**Films with (110) faces: mean nearest-neighbour distance and electron affinity**

This table covers 17 films with (110) faces. Its columns give the mean nearest-neighbour distance and electron affinity. The numbers come from r2SCAN+D4 calculations run in the unnamed plane-wave code.

```
crystal        crystal structure                     film  mean nearest-neighbour distance (Å)  electron affinity (eV)
Cs5I2Cl3(110)                  –   14 Å, I at the surface                                 3.54                     1.5
CsCl(110)                      –  14 Å, Cl at the surface                                 3.52                     0.5
CdTe(110)            zinc blende                   14.0 Å                                 2.79                     3.9
CdSiBi2(110)               I-42d                   11.5 Å                                 2.72                     4.1
GaSb(110)            zinc blende                    4.4 Å                                 2.60                     3.8
ZnTe(110)            zinc blende                    6.6 Å                                 2.59                     3.6
Cd2SeS(110)                I-42d                    8.4 Å                                 2.52                     4.2
BeTe(110)            zinc blende                   17.8 Å                                 2.42                     3.4
AgGaS2(110)                I-42d                   14.0 Å                                 2.31                     4.2
Cu2SiS3(110)              Cmc2_1                   10.9 Å                                 2.15                     3.9
ZnCdO2(110)               P4/mmm                    4.5 Å                                 2.13                     4.3
MgZnO2(110)               P4/mmm                   17.0 Å                                 2.11                     2.6
MgO(110)               rock salt                    9.0 Å                                 2.03                     2.1
Ag2O3(110)                  Fdd2                   16.2 Å                                 1.98                     6.1
MgF2(110)                 rutile                    9.8 Å                                 1.94                     2.4
BP(110)              zinc blende                   11.3 Å                                 1.93                     5.3
ThSiO4(110)             I4_1/amd                   10.1 Å                                 1.75                     2.5
```

The mean nearest-neighbour distance is largest for Cs5I2Cl3(110). Its value is 3.54 Å. The mean nearest-neighbour distance is smallest for ThSiO4(110). Its value is 1.75 Å. Next, compare the mean nearest-neighbour distance with the electron affinity. In this table, the two show no clear relation. A similar mean nearest-neighbour distance does not mean a similar electron affinity. MgF2(110) has 1.94 Å and BP(110) has 1.93 Å. Yet their electron affinity values are 2.4 eV and 5.3 eV.